## Point defects in crystals that contain carbon: defect formation energy and density of states near the Fermi level from calculation

Each of the 6 point defects in crystals that contain carbon in this table has its defect formation energy and density of states near the Fermi level from a PBEsol calculation run in VASP.

\begin{tabular}{lrrrr}
\hline
crystal & crystal structure & defect & defect formation energy (eV) & DOS within 0.4 eV of the Fermi level (states/eV per atom) \\
\hline
HfNbC2 & P4/mmm & Nb-on-Hf antisite, cell of 32 atoms & 0.777 & 0.29 \\
Si2GeC & P3m1 & Ge vacancy, +2\% biaxial strain in the (0001) plane, cell of 35 atoms & 2.683 & 0.21 \\
NbSi2C3 & P3m1 & Nb interstitial, cell of 25 atoms & 4.056 & 0.26 \\
Ti4CN3 & Pm-3m & Ti vacancy (next to 2 C and 4 N), cell of 31 atoms & 5.245 & 0.32 \\
Zr4Al2CN & P-3m1 & Al interstitial, cell of 33 atoms & -0.304 & 0.37 \\
ZrHfC2 & P4/mmm & Zr-on-Hf antisite, cell of 32 atoms & 0.192 & 0.15 \\
\hline
\end{tabular}

In this table, density of states near the Fermi level and defect formation energy show no clear relation. The Al interstitial in Zr4Al2CN has the lowest defect formation energy in the set, -0.304 eV, while that of the Ti vacancy in Ti4CN3 is the highest, at 5.245 eV. Each defect is neutral, and any atom added or removed is taken from or given to the pure element.